### Table of band gap, maximum zone-centre phonon frequency without LO shift and minimum optical phonon frequency for crystals that contain indium

This table lists band gap, maximum zone-centre phonon frequency without LO shift and minimum optical phonon frequency for 7 crystals that contain indium. All values were calculated with revPBE+D3(BJ) in VASP 6.6.1.

| crystal | structure | band gap (eV) | max. phonon at Γ, no LO shift (cm⁻¹) | min. optical phonon at Γ (cm⁻¹) |
|---|---|---|---|---|
| GaInAs2 | P-4m2 | 0.000 | 245.1 | 51 |
| NaIn2 | cubic Laves | 0.000 | 198.5 | 13 |
| AlInBiP | Pmm2 | 0.000 | 372.2 | 16 |
| GaInN2 | P-4m2 | 0.318 | 610.6 | 141 |
| AlInSbP | Pmm2 | 0.375 | 387.0 | 59 |
| GaInP2 | P-4m2 | 1.123 | 346.2 | 74 |
| InCuO2 | P6_3/mmc | 0.301 | 696.0 | 32 |

Crystals with a higher minimum optical phonon frequency mostly have a larger band gap as well. GaInAs2 and InCuO2 run against this tendency. The minimum optical phonon frequency of GaInAs2 is higher, at 51 cm⁻¹ against 32 cm⁻¹. Yet its band gap is smaller, at 0.000 eV against 0.301 eV. Measured band gaps are usually larger than those from revPBE+D3(BJ).